The following table gathers calculated surface energy, work function and mean nearest-neighbour distance for 12 films with (100) faces that contain arsenic. The calculations were performed in the unnamed code at the PBEsol level.

| crystal | crystal structure | film | surface energy (J/m²) | work function (eV) | mean nearest-neighbour distance (Å) |
|---|---|---|---|---|---|
| CuAsS(100) | Pnma | 22.5 Å | 0.49 | 4.350 | 2.25 |
| NiRhAs(100) | P4/nmm | 8.9 Å | 1.78 | 4.959 | 2.35 |
| Al2CuAsSe2(100) | I-4m2 | 7.9 Å | 0.59 | 4.503 | 2.39 |
| ScPd7As2(100) | I4/mmm | 4.0 Å | 1.47 | 4.517 | 2.48 |
| Al3BiAs2(100) | I-4m2 | 6.2 Å | 0.66 | 4.571 | 2.50 |
| ZrPd7As2(100) | I4/mmm | 4.0 Å | 1.48 | 4.660 | 2.51 |
| LaRu2As2(100) | I4/mmm | 6.3 Å | 1.70 | 4.055 | 2.53 |
| BaCu2As2(100) | I4/mmm | 4.2 Å | 0.82 | 3.188 | 2.53 |
| HfTiGa2As2(100) | C2 | 4.4 Å | 0.99 | 4.254 | 2.59 |
| Y4ScAs5(100) | I4/m | 9.0 Å | 1.07 | 4.064 | 2.74 |
| Ba3LaAs2(100) | Immm | 9.3 Å | 0.42 | 2.156 | 3.13 |
| Sr2As(100) | I4/mmm | 9.5 Å | 0.42 | 2.367 | 3.15 |

The work function is largest for NiRhAs(100), with 4.959 eV, and smallest for Ba3LaAs2(100), with 2.156 eV. Taken as a whole, the table shows the mean nearest-neighbour distance decreasing as the work function increases, albeit not in every case. Compare ZrPd7As2(100) with CuAsS(100). With 4.660 eV against 4.350 eV, ZrPd7As2(100) has a larger work function, yet its mean nearest-neighbour distance of 2.51 Å is larger than the 2.25 Å of CuAsS(100). Another case of this kind concerns Al3BiAs2(100) and Al2CuAsSe2(100). Although the work function of Al3BiAs2(100) is larger (4.571 eV, as opposed to 4.503 eV for Al2CuAsSe2(100)), its mean nearest-neighbour distance is larger, namely 2.50 Å against 2.39 Å.